**Mean nearest-neighbour distance and surface energy across films that contain boron**

I ran SevenNet-0 calculations in SevenNet 0.13.0 on 15 films that contain boron, and the table below collects their mean nearest-neighbour distance and surface energy.

\begin{tabular}{lrrrr}
\hline
crystal & crystal structure & film & mean nearest-neighbour distance (Å) & surface energy (J/m²) \\
\hline
AlBN2(010) & Cm & 5.4 Å & 1.565 & 1.387 \\
WB3(10-10) & R-3m & 6.0 Å & 1.841 & 2.819 \\
NiB(001) & Cmcm & 7.4 Å & 1.894 & 1.846 \\
FeB(001) & Pnma & 6.0 Å & 1.908 & 2.579 \\
TiB2(10-11) & P6/mmm & 8.1 Å & 1.917 & 2.604 \\
MnB(001) & Pnma & 4.1 Å & 1.918 & 2.532 \\
BP(110) & zinc blende & 14.4 Å & 1.934 & 1.263 \\
FeNiB2(010) & Pmn2\_1 & 15.3 Å & 1.936 & 1.576 \\
MoB2(11-20) & P6/mmm & 7.5 Å & 1.945 & 1.206 \\
UReB4(010) & Cmmm & 13.9 Å & 1.981 & 1.978 \\
NiPdB(100) & Pmn2\_1 & 7.7 Å & 1.983 & 1.828 \\
Ni2B(101) & I4/mcm & 4.9 Å & 2.028 & 2.024 \\
Co2B(101) & I4/mcm & 6.5 Å & 2.034 & 2.274 \\
AlBAs2(110) & C2/m & 10.5 Å & 2.089 & 0.676 \\
CoWB(001) & Pnma & 13.1 Å & 2.161 & 3.695 \\
\hline
\end{tabular}

I find the highest surface energy for CoWB(001) (3.695 J/m²) and the lowest for AlBAs2(110) (0.676 J/m²). There is no evident trend connecting the mean nearest-neighbour distance with the surface energy in these data. MnB(001) and BP(110) share almost the same mean nearest-neighbour distance, at 1.918 Å and 1.934 Å, but their surface energy differs, 2.532 J/m² for MnB(001) and 1.263 J/m² for BP(110).